The table below lists the band gap, ionisation energy and electron affinity of 14 sheets that contain zinc, all calculated with HSE06 in VASP 6.6.1. The atomic positions and cell shapes were taken from a relaxation with PBEsol.

```
crystal,band gap (eV),ionisation energy (eV),electron affinity (eV)
ZnH2O2,3.8,5.12,1.329
ZnCl2,6.3,8.74,2.458
ZnCdCl4,5.7,8.74,3.018
CaZnCl4,5.9,8.91,3.043
ZnCdBr4,4.7,7.86,3.124
ZnGa2S4,2.4,5.85,3.435
ZnCdI4,3.2,6.78,3.555
ZnGeI4,2.4,6.01,3.604
ZnTe,1.9,5.56,3.710
ZnGa2Se4,1.5,5.30,3.839
Sc2ZnSe4,1.8,5.75,3.974
ZnCdF4,6.3,10.46,4.153
ZnBiSbTe4,0.8,4.99,4.237
ZnGa2O4,2.3,6.70,4.382
```

- There is a clear tendency here: where the band gap is larger, the ionisation energy is usually higher too.
- A departure from this is found for ZnH2O2 and ZnGa2O4. Although the band gap of ZnH2O2 is larger (3.8 eV versus 2.3 eV), its ionisation energy is lower (5.12 eV versus 6.70 eV).
- The mean band gap is 6.0 eV for the 3 crystals that contain chlorine and 2.8 eV for those that do not.